## A table of electron affinity, band gap, surface energy and mean nearest-neighbour distance for films with (110) faces

We worked through 10 films with (110) faces in Quantum ESPRESSO, computing the electron affinity, band gap, surface energy and mean nearest-neighbour distance of each with PBEsol, and the results went into the table below.

```
crystal	crystal structure	film	electron affinity (eV)	band gap (eV)	surface energy (J/m²)	mean nearest-neighbour distance (Å)
ScTaO4(110)	I4_1md	4.8 Å	3.6	4.3	1.054	1.8967
GaAlN2(110)	P4/mmm	10.4 Å	3.7	0.7	1.224	2.0479
YN(110)	rock salt	10.3 Å	2.4	0.5	2.294	2.2674
Al2AsP(110)	Pmn2_1	10.2 Å	3.9	1.6	0.780	2.3551
ZnSnP2(110)	I-42d	7.9 Å	4.5	0.6	0.800	2.3748
SrF2(110)	fluorite	10.2 Å	0.9	5.5	0.583	2.4351
NaCl(110)	rock salt	21.8 Å	1.8	4.4	0.353	2.7685
HgTe(110)	zinc blende	13.8 Å	4.6	0.3	0.189	2.7723
CaCl2(110)	fluorite	7.0 Å	1.7	4.3	0.317	2.7904
CsCl(110)	rock salt	9.7 Å	1.2	4.4	0.198	3.3182
```

When we lined up electron affinity against band gap, the crystals with a larger electron affinity mostly had a smaller band gap, though not in every case. An exception we marked was Al2AsP(110). Its electron affinity of 3.9 eV was larger than the 2.4 eV of YN(110), but its band gap of 1.6 eV came out larger than the 0.5 eV of YN(110).

Looking down the band gap column, SrF2(110) came out on top with 5.5 eV, while HgTe(110) was at the other end with 0.3 eV. Averaged over the 3 crystals that contain chlorine, the band gap came to 4.4 eV, and over the rest to 1.9 eV.